### Density of states near the Fermi level and work function of films that contain titanium

Calculated values of density of states near the Fermi level and work function are given for 8 films that contain titanium. The calculations used PBE in CP2K 2026.2. Each structure had first been relaxed with PBEsol.

```
crystal,crystal structure,film,DOS within 0.2 eV of the Fermi level (states/eV per atom),work function (eV)
TiNb(0001),–,"9 Å, Nb at the surface",1.7,5.0
Ti4Ni3Cu2(111),–,"10 Å, Cu at the surface",1.1,4.9
TiNbCu2(001),P2/m,8.8 Å,1.1,4.4
Ti3Au(111),Cu3Au type,11.6 Å,1.6,4.3
TiVSi2(010),Cmmm,4.2 Å,0.8,3.9
TiTaNbC3(110),I4mm,6.6 Å,0.2,3.6
TiSi(010),Cmmm,8.3 Å,0.8,3.6
Ti3CN2(001),I4/mmm,12.7 Å,0.4,3.0
```

Where the work function is larger, the density of states near the Fermi level is mostly higher too. Ti4Ni3Cu2(111) and Ti3Au(111) run against this: Ti4Ni3Cu2(111) has the larger work function (4.9 eV against 4.3 eV), yet its density of states near the Fermi level is lower, 1.1 states/eV per atom against 1.6 states/eV per atom. Of all the entries, TiNb(0001) has the largest work function, at 5.0 eV. The smallest work function, 3.0 eV, is found for Ti3CN2(001).